This section reports minimum direct gap and ionisation energy of 11 films with (010) faces, computed with PBE in GPAW 26.7.0. The calculations were performed on structures previously relaxed with LDA.

| crystal | crystal structure | film | minimum direct gap (eV) | ionisation energy (eV) |
|---|---|---|---|---|
| Ge2Sb2Se5(010) | Cm | 11.2 Å | 0.598 | 4.290 |
| ZnCdSb3I(010) | Cc | 5.0 Å | 0.998 | 4.151 |
| GaIn2AsP2(010) | Imm2 | 12.2 Å | 1.050 | 4.953 |
| ZnCd2Te2Se(010) | Imm2 | 8.7 Å | 1.310 | 5.125 |
| HfSiO4(010) | Cmmm | 12.9 Å | 1.686 | 7.175 |
| Mg2CdHg2Te3S2(010) | Cm | 8.7 Å | 1.692 | 5.571 |
| GaAl3As4(010) | Cm | 9.9 Å | 1.726 | 5.356 |
| Al2Ga3P5(010) | Cm | 3.8 Å | 2.180 | 5.760 |
| Si2N2O(010) | Cmc2_1 | 5.5 Å | 3.007 | 6.069 |
| Ta2O5(010) | Cmmm | 6.5 Å | 3.045 | 5.556 |
| ZrHfO4(010) | Pc | 15.0 Å | 3.584 | 7.122 |

ZrHfO4(010) has the largest minimum direct gap in this set (3.584 eV). The smallest value is that of Ge2Sb2Se5(010) (0.598 eV). There is a tendency for the ionisation energy to be higher in crystals whose minimum direct gap is larger, with some exceptions. The tendency does not hold for Ta2O5(010) compared with HfSiO4(010). With a larger minimum direct gap (3.045 eV, against 1.686 eV for HfSiO4(010)), Ta2O5(010) has a lower ionisation energy, 5.556 eV against 7.175 eV. For the 4 crystals in the table that contain oxygen, the minimum direct gap averages 2.830 eV. The remaining crystals average 1.365 eV. The minimum direct gap of HfSiO4(010) (1.686 eV) is close to that of Mg2CdHg2Te3S2(010) (1.692 eV), while their ionisation energies differ markedly: 7.175 eV against 5.571 eV.